Computed density of states near the Fermi level and work function of films that contain molybdenum

The data cover 19 films that contain molybdenum. Their density of states near the Fermi level and work function were computed in VASP at the r2SCAN level. Atomic positions and cells were relaxed beforehand with PBEsol.

```
crystal	crystal structure	film	DOS within 0.2 eV of the Fermi level (states/eV per atom)	work function (eV)
Cr2MoB3(001)	–	9 Å, Mo at the surface	0.686	4.17
WMoSi4(110)	Cmme	7.8 Å	0.410	4.89
MoSiGe(110)	C2/m	12.0 Å	0.458	5.00
MoCS(010)	Cmc2_1	20.2 Å	0.396	4.83
TaMo(100)	Cmmm	9.6 Å	1.129	3.84
TaCo2Mo(110)	Pmmm	4.3 Å	1.273	4.80
TaWMo(100)	Fmm2	4.8 Å	1.278	3.99
MoB(001)	Cmcm	4.6 Å	0.725	4.21
AlMoSi(0001)	P3_212	6.6 Å	0.735	4.14
NbWMo(11-20)	P3m1	11.2 Å	0.636	4.55
W3Mo(010)	Immm	8.9 Å	0.697	4.83
TiMoSi4(001)	P2/c	5.9 Å	0.511	4.83
TaMoN(100)	P4/nmm	4.6 Å	0.623	4.12
Ta2WMo2(010)	Fmmm	9.1 Å	0.723	4.78
W2Mo(001)	I4/mmm	4.7 Å	1.980	4.06
AlMo3(010)	Immm	8.8 Å	0.780	4.81
Ta5MoC6(100)	C2/m	4.7 Å	0.645	4.20
MoSi2C3(010)	Imm2	9.6 Å	0.322	5.25
GaMoAs(100)	I4mm	4.9 Å	0.479	4.70
```

Among these crystals, the density of states near the Fermi level is highest for W2Mo(001) (1.980 states/eV per atom). It is lowest for MoSi2C3(010) (0.322 states/eV per atom). In most cases, the crystal with the larger work function has the lower density of states near the Fermi level. Some pairs break this pattern. Against the trend, the density of states near the Fermi level of TaCo2Mo(110) is higher than that of TaMoN(100), at 1.273 states/eV per atom against 0.623 states/eV per atom. This holds although the work function of TaCo2Mo(110) is larger, at 4.80 eV against 4.12 eV.